### Computed density and Debye temperature of crystals of four elements

For 11 crystals of four elements, density and Debye temperature were calculated with PET-OMat-S in UPET. The table sums up what came out.

| crystal | density (g/cm³) | elastic Debye temperature (K) |
|---|---|---|
| Ta2W3CN4 (P-6m2) | 15.209 | 469.01 |
| TaAgIrMo (Pmm2) | 14.844 | 255.83 |
| Al4NiIr2Ru (Pmmm) | 10.216 | 469.13 |
| MnFeCo9Pt (P3m1) | 10.018 | 410.49 |
| LiTiFePt (F-43m) | 9.531 | 290.61 |
| NiPdSiGe (Pmc2_1) | 7.681 | 365.39 |
| Ti2MnPbO6 (R3) | 6.227 | 382.21 |
| Sr3HfMn2O9 (P4/mmm) | 6.087 | 550.62 |
| AlGa2In5Te8 (C2) | 5.705 | 152.07 |
| Si2Ge2SnC (Imm2) | 4.677 | 418.78 |
| Zn2SiGeP4 (I-4) | 3.709 | 462.39 |

For density, the range runs from 3.709 g/cm³ for Zn2SiGeP4 up to 15.209 g/cm³ for Ta2W3CN4. Knowing the density of a crystal here tells you little about its Debye temperature. If we split the table, the 3 crystals that contain germanium come to 5.356 g/cm³ on average for density, and the remaining ones to 9.730 g/cm³.